We calculated the electron affinity, band gap and ionisation energy of 14 films with (100) faces with HSE06@PBE, using GPAW 26.7.0, and collect the results in the table below. All calculations were performed on structures that had previously been relaxed with LDA.

```
crystal	crystal structure	film	electron affinity (eV)	band gap (eV)	ionisation energy (eV)
ZrHfO4(100)	Pmmn	5.3 Å	1.4	4.26	5.68
ZrO2(100)	P4_2/nmc	7.1 Å	1.6	5.30	6.89
Li3AlGa2O6(100)	C2/m	4.3 Å	2.3	3.92	6.19
PbClF(100)	P4/nmm	6.0 Å	2.6	4.21	6.78
LiAgS(100)	Cmcm	6.8 Å	2.7	3.03	5.68
Li2LuCl5(100)	I4/m	12.1 Å	3.3	4.99	8.29
Ag2Se(100)	Cmcm	4.5 Å	3.5	2.68	6.15
Ga2InAs3(100)	Imm2	8.1 Å	3.6	1.63	5.26
Zr2TeSO2(100)	P2_1	11.6 Å	3.7	2.08	5.75
GaIn2P3(100)	Imm2	8.0 Å	3.7	1.95	5.66
MgZnF4(100)	Cmmm	12.9 Å	3.8	7.08	10.88
GaAlP2(100)	P-4m2	17.3 Å	4.2	1.79	5.96
Mg2ZnO3(100)	P2_1/m	5.1 Å	5.1	2.63	7.73
GeO2(100)	rutile	8.8 Å	5.7	4.15	9.88
```

- With an ionisation energy of 10.88 eV, MgZnF4(100) stands at the upper end of the range, while Ga2InAs3(100), at 5.26 eV, marks the lower end.
- The ionisation energy and the band gap are positively correlated: where the ionisation energy is higher, the band gap is usually larger too.
- This trend is not without exceptions. Mg2ZnO3(100) has a higher ionisation energy than ZrHfO4(100) (7.73 eV against 5.68 eV), yet its band gap is smaller (2.63 eV against 4.26 eV).
- A mean ionisation energy of 5.77 eV is found for the 4 crystals that contain gallium, and one of 7.37 eV for all others.